For this report, the bulk modulus, formation energy and density of 11 crystals of two elements were calculated with rev-vdW-DF2 using VASP 6.6.1, and the results are collected in the following table. The column for mean atomic mass follows from the formula alone and is therefore not a calculated result.

\begin{tabular}{lrrrrr}
\hline
crystal & structure & bulk modulus (GPa) & mean atomic mass (u) & formation energy (eV/atom) & density (g/cm³) \\
\hline
Sb2Te5 & C2/m & 15.49 & 125.9 & 0.0278 & 5.928 \\
Sb2Se5 & C2/m & 14.67 & 91.2 & -0.0846 & 4.927 \\
HgSe & Pnma & 19.92 & 139.8 & -0.1034 & 8.541 \\
GaTe & rock salt & 49.44 & 98.7 & -0.2312 & 6.433 \\
PbSe & CsCl type & 51.60 & 143.1 & -0.3668 & 8.990 \\
PtSe2 & CdI2 type & 59.84 & 117.7 & -0.3780 & 9.493 \\
CdSe & NiAs type & 64.76 & 95.7 & -0.4516 & 6.774 \\
NiBr2 & CdI2 type & 27.47 & 72.8 & -0.6025 & 5.217 \\
TlI & rock salt & 16.74 & 165.6 & -0.8618 & 6.459 \\
TiSe2 & CdI2 type & 39.71 & 68.6 & -1.1540 & 5.322 \\
SO2 & Aea2 & 10.13 & 21.4 & -1.1824 & 2.053 \\
\hline
\end{tabular}

The two ends of the range of bulk modulus are CdSe, with the highest bulk modulus of 64.76 GPa, and SO2, with the lowest bulk modulus of 10.13 GPa. In most cases, the crystals with a higher density are also the ones whose bulk modulus is higher, so the two properties tend to rise together.

Not all crystals fit this pattern, as the case of HgSe and GaTe shows: the density of HgSe is higher (8.541 g/cm³ against 6.433 g/cm³), while its bulk modulus is lower (19.92 GPa against 49.44 GPa). The 6 crystals that contain selenium have a mean bulk modulus of 41.75 GPa, compared with 23.85 GPa for the rest.